# A table of crystals of space group P6_3/mmc with their volume per atom and density

The values in the table were not taken from experiment but calculated with PBE+D3(BJ) in the unnamed plane-wave code: they gave the volume per atom and density of 13 crystals of space group P6_3/mmc. We obtained the mean atomic mass from the formula of each crystal, not from the calculations.

| crystal | volume per atom (Å³) | mean atomic mass (u) | density (g/cm³) |
|---|---|---|---|
| CrO2 | 9.8 | 28.0 | 4.8 |
| MoS2 | 17.3 | 53.4 | 5.1 |
| HfB4 | 9.0 | 44.3 | 8.1 |
| Hg | 25.5 | 200.6 | 13.0 |
| GaSe | 24.6 | 74.3 | 5.0 |
| Zr | 22.4 | 91.2 | 6.8 |
| Si | 19.9 | 28.1 | 2.3 |
| K | 69.2 | 39.1 | 0.9 |
| Mg | 21.8 | 24.3 | 1.9 |
| Cd | 21.3 | 112.4 | 8.8 |
| Cu | 11.3 | 63.5 | 9.3 |
| MoSe2 | 19.7 | 84.6 | 7.1 |
| Ga | 18.0 | 69.7 | 6.4 |

The density was highest for Hg and lowest for K, with values of 13.0 g/cm³ and 0.9 g/cm³. On the whole, the density was higher where the mean atomic mass was higher.

This did not hold for GaSe and HfB4. Although the mean atomic mass was higher for GaSe (74.3 u) than for HfB4 (44.3 u), the density of GaSe (5.0 g/cm³) was lower than that of HfB4 (8.1 g/cm³). For GaSe the mean atomic mass was higher than for HfB4, but the density was lower. The volume per atom explained this: 24.6 Å³ for GaSe, 9.0 Å³ for HfB4. With density equal to mean atomic mass over volume per atom, the larger volume gave GaSe the lower value.